This step of the workflow collects the gap between filled and empty levels and distance to the site's neighbours of 16 point defects in crystals that contain caesium, each calculated with PBE using Quantum ESPRESSO.

```
crystal     crystal structure                      defect  gap between filled and empty levels (eV)  mean distance to neighbours (Å)
CsK3Cl4                  C2/m  Ba-doped, cell of 32 atoms                                       0.0                             3.12
CsLaNF                    R3m   O-doped, cell of 28 atoms                                       0.0                             2.46
Cs2BiSbO4                  C2                     6.25% N                                       0.5                             2.01
CsHgF3       cubic perovskite  Ca-doped, cell of 35 atoms                                       1.1                             2.27
CsLiSO4                  P6_3  Rb-doped, cell of 28 atoms                                       5.4                             3.16
Cs2NaInF6               Fm-3m  Li-doped, cell of 40 atoms                                       5.3                             2.46
CsK3Hg4Sb4               P2/m                      25% In                                       0.0                             2.88
Cs2SnCl6                Fm-3m  Ba-doped, cell of 36 atoms                                       0.0                             3.53
CsBe2BO3F2                R32  Ge-doped, cell of 36 atoms                                       1.0                             1.78
CsCdF3       cubic perovskite  Rb-doped, cell of 40 atoms                                       3.2                             3.18
Cs2SrV4O12             P4/mmm                     8.33% F                                       0.0                             1.96
CsPbI3                 I4/mcm                     16.7% S                                       0.0                             2.64
Cs4HI2F                  Cmmm  Cl-doped, cell of 32 atoms                                       2.9                             3.31
Cs2InAgCl6              Fm-3m                    16.7% Se                                       0.0                             2.62
CsCl                CsCl type                    12.5% Ba                                       0.0                             3.47
CsAlH4                   Pnma  Co-doped, cell of 24 atoms                                       2.3                             1.54
```

The largest distance to the site's neighbours in the table belongs to Ba-doped Cs2SnCl6 (3.53 Å), and the smallest to Co-doped CsAlH4 (1.54 Å). There is no clear connection here between the distance to the site's neighbours and the gap between filled and empty levels. Taken together, the 4 crystals in the table that contain chlorine have a mean distance to the site's neighbours of 3.19 Å. For the other crystals, the mean is 2.47 Å. The crystals Ba-doped CsK3Cl4 and Rb-doped CsCdF3 have nearly the same distance to the site's neighbours, 3.12 Å and 3.18 Å, but clearly different values of the gap between filled and empty levels, 0.0 eV and 3.2 eV.